**Shear modulus and maximum zone-centre phonon frequency without LO shift of crystals of four elements**

The following table brings together 10 crystals of four elements, with shear modulus and maximum zone-centre phonon frequency without LO shift for each, as calculated with PET-OMat-S in the program UPET 0.3.1.

\begin{tabular}{lrrr}
\hline
crystal & structure & shear modulus (GPa) & max. phonon at Γ, no LO shift (cm⁻¹) \\
\hline
Ti4AlCN4 & R3m & 146 & 744.9 \\
HfWN2O2 & Pc & 110 & 830.9 \\
Y3AlInN5 & R3m & 72 & 599.4 \\
Fe2CoCu3Pt2 & Pmm2 & 64 & 240.9 \\
NbGaCS & R3m & 59 & 463.9 \\
CoPd3Si2Ge2 & Pm & 53 & 368.0 \\
AlGa2As2N & Imm2 & 50 & 446.5 \\
Ni3CuSn2Bi & Cm & 30 & 226.6 \\
ZnCd2Hg2S5 & Imm2 & 19 & 275.8 \\
Mn3ZnSe3S & Pm & 16 & 270.1 \\
\hline
\end{tabular}

The highest shear modulus in the table belongs to Ti4AlCN4, at 146 GPa, while Mn3ZnSe3S sits at the other end with 16 GPa. There is a general trend linking the two properties. Crystals whose shear modulus is higher mostly have a maximum zone-centre phonon frequency without LO shift that is higher too.

The comparison between Fe2CoCu3Pt2 and AlGa2As2N breaks the pattern. The shear modulus is 64 GPa for Fe2CoCu3Pt2 and 50 GPa for AlGa2As2N, but the maximum zone-centre phonon frequency without LO shift of Fe2CoCu3Pt2, 240.9 cm⁻¹, is lower than the 446.5 cm⁻¹ found for AlGa2As2N. Another counterexample comes from Ni3CuSn2Bi and Mn3ZnSe3S. Although Ni3CuSn2Bi has a higher shear modulus (30 GPa versus 16 GPa), its maximum zone-centre phonon frequency without LO shift is lower than that of Mn3ZnSe3S, at 226.6 cm⁻¹ against 270.1 cm⁻¹.